### Computed longitudinal speed of sound, mean nearest-neighbour distance, bulk modulus and maximum zone-centre phonon frequency without LO shift for crystals that contain boron

Calculations with SevenNet-0 in SevenNet were carried out for 13 crystals that contain boron. The resulting longitudinal speed of sound, mean nearest-neighbour distance, bulk modulus and maximum zone-centre phonon frequency without LO shift are summarized in the table.

```
crystal     structure  longitudinal speed of sound (km/s)  mean nearest-neighbour distance (Å)  bulk modulus (GPa)  max. phonon at Γ, no LO shift (cm⁻¹)
InBSbAs            Pm                                2.44                                2.364               22.27                                 625.8
In2BAs2P        I-4m2                                3.73                                2.341               58.54                                 659.5
LiPbBO4           I-4                                4.04                                1.651               55.58                                 758.1
Al2In3BAs6         Cm                                4.23                                2.400               56.82                                 550.8
Al3BSbAs3        Ima2                                5.11                                2.293               69.85                                 568.6
ZrHfB2         P4/mmm                                5.61                                2.437              157.40                                 598.3
Al3BAs2P2          Pm                                6.28                                2.230               81.93                                 607.0
MnFe2CoB2          Cm                                6.35                                2.088              188.75                                 571.9
ZrCoBC         P4/nmm                                6.93                                1.852              227.99                                1016.3
MnFeB2           Amm2                                7.19                                1.976              230.76                                 644.0
MoB2         P6_3/mmc                                8.15                                1.943              309.34                                 859.0
B2PN            I-42d                                9.21                                1.699              169.65                                 904.0
TiB2           P6/mmm                                9.93                                1.963              256.93                                 788.2
```

Across the table, a higher maximum zone-centre phonon frequency without LO shift mostly coincides with a smaller mean nearest-neighbour distance. Counter to the trend, InBSbAs shows a mean nearest-neighbour distance of 2.364 Å, which is larger than the 2.088 Å found for MnFe2CoB2, even though InBSbAs has the higher maximum zone-centre phonon frequency without LO shift (625.8 cm⁻¹ against 571.9 cm⁻¹).